## Calculated outward shift of the neighbours and maximum shift of a host atom of point defects in crystals that contain sulfur

The table lists outward shift of the neighbours and maximum shift of a host atom for 10 point defects in crystals that contain sulfur, all calculated with MACE-MPA-0+D3(BJ) in MACE.

| crystal | crystal structure | defect | mean outward shift of neighbours (Å) | max. shift of a host atom (Å) |
|---|---|---|---|---|
| Ga4In4Se5S3 | Pm | In vacancy (next to 1 Ga and 3 Se), cell of 31 atoms | -0.450 | 1.4 |
| Ga8Se5S3 | P3m1 | Se vacancy (site 5 of 5), cell of 47 atoms | -0.404 | 0.4 |
| In4TeSeS2 | P3m1 | Se vacancy, cell of 31 atoms | -0.331 | 0.3 |
| Cu2HgGeS4 | I-42m | Hg vacancy, +1.5% biaxial strain in the (001) plane, cell of 31 atoms | -0.231 | 0.2 |
| Cd6SeS5 | P3m1 | Cd vacancy (site 4 of 6), cell of 35 atoms | -0.209 | 0.3 |
| HfSnSe2S2 | P3m1 | S vacancy (next to 3 Sn), −3.6% biaxial strain in the (0001) plane, cell of 23 atoms | -0.017 | 0.6 |
| BPS4 | I222 | P-on-S antisite, +2.4% biaxial strain in the (001) plane, cell of 36 atoms | -0.013 | 0.2 |
| SnSb2Te2S2 | – | Sb vacancy (next to 3 S and 3 Te), sheet, cell of 27 atoms | 0.009 | 0.2 |
| WMoS4 | Pm | S vacancy (site 2 of 4), cell of 35 atoms | 0.052 | 0.1 |
| Cd3TeSeS | P3m1 | Te-on-Se antisite (site 2 of 2), cell of 36 atoms | 0.138 | 0.1 |

A tendency is clear: where the maximum shift of a host atom is larger, the outward shift of the neighbours is mostly smaller. The S vacancy in HfSnSe2S2 runs against this: its maximum shift of a host atom is larger than that of the Se vacancy in In4TeSeS2 (0.6 Å against 0.3 Å), yet its outward shift of the neighbours, -0.017 Å, is larger than the -0.331 Å of the Se vacancy in In4TeSeS2. For the 6 crystals that contain selenium, the mean maximum shift of a host atom comes to 0.5 Å. The other crystals give a mean of 0.2 Å.